The following table summarizes the formation energy and lattice parameter a of 6 crystals of space group P2_1/c that contain selenium, as calculated with UPET at the PET-OMat-S level.

```
crystal  formation energy (eV/atom)  a (Å)
TaSeN                        -0.708   5.58
NbVSe4                       -0.621   6.66
RbBSe3                       -0.553   7.55
MnTeSe                       -0.221   6.08
NiSeS                        -0.214   5.85
OsSbSe                       -0.177   6.47
```

For the crystals in the table, the lattice parameter a gives no clear indication of the formation energy. The smallest lattice parameter a is obtained for TaSeN, with 5.58 Å, and the largest for RbBSe3, with 7.55 Å.